Calculations with PET-MAD-S 1.6 in UPET gave the density, mean nearest-neighbour distance and Young's modulus shown here. The set covers 9 crystals that contain mercury.

```
crystal         structure  density (g/cm³)  mean nearest-neighbour distance (Å)  Young's modulus (GPa)
Hg3Bi2              Pn-3m             9.86                                3.033                   6.47
Ac4LiHgGe2           R-3m             8.62                                3.362                  21.55
CsHg4As3           P4/mmm             8.33                                2.896                  25.15
CuAg3Hg2Sn2Te8         C2             6.42                                2.725                  33.43
Cd4HgTe4Se             P1             6.06                                2.757                  34.84
Al2HgTe4              I-4             5.51                                2.667                  44.41
Zn2Hg3Te4Se          Imm2             6.99                                2.659                  45.05
HgPbS2             P4/mmm             8.14                                2.884                  65.33
Cu2HgSiSeS3            Cm             5.51                                2.258                  71.11
```

The Young's modulus spans from 6.47 GPa for Hg3Bi2 to 71.11 GPa for Cu2HgSiSeS3. In most cases, where the Young's modulus is higher, the mean nearest-neighbour distance is smaller. The trend fails for HgPbS2 against CuAg3Hg2Sn2Te8. Young's modulus: 65.33 GPa and 33.43 GPa. Mean nearest-neighbour distance: 2.884 Å and 2.725 Å. The mean nearest-neighbour distance of HgPbS2 is larger despite the higher Young's modulus. The 3 crystals that contain selenium have a mean Young's modulus of 50.33 GPa. The rest average 32.72 GPa.